Values of densities of states near the Fermi level obtained for crystals that contain hafnium

The following table contains the densities of states near the Fermi level of 9 crystals that contain hafnium. These values were obtained by calculation with LDA, run in GPAW. The crystal structures had been relaxed with r2SCAN before these calculations were made. Unlike the other columns, the mean atomic mass was taken from the formula rather than calculated.

```
crystal          mean atomic mass (u)  DOS within 0.2 eV of the Fermi level (states/eV per atom)
HfNbRe2 (C2/m)                 160.95                                                       0.55
HfTaC2 (R-3m)                   95.87                                                       0.29
HfTi2NiSi4 (Pm)                 55.66                                                       0.58
Hf3Ti3N4 (R32)                  73.51                                                       0.42
Hf2Ti3N5 (C2/m)                 57.06                                                       0.41
Hf4CN3 (Cmmm)                   96.00                                                       0.25
Hf3N2 (R-3c)                   112.70                                                       0.39
Hf3BN2 (Immm)                   95.72                                                       0.24
Zr3Hf3C4 (P3m1)                 85.72                                                       0.25
```

No clear relation between the density of states near the Fermi level and the mean atomic mass was apparent in this table.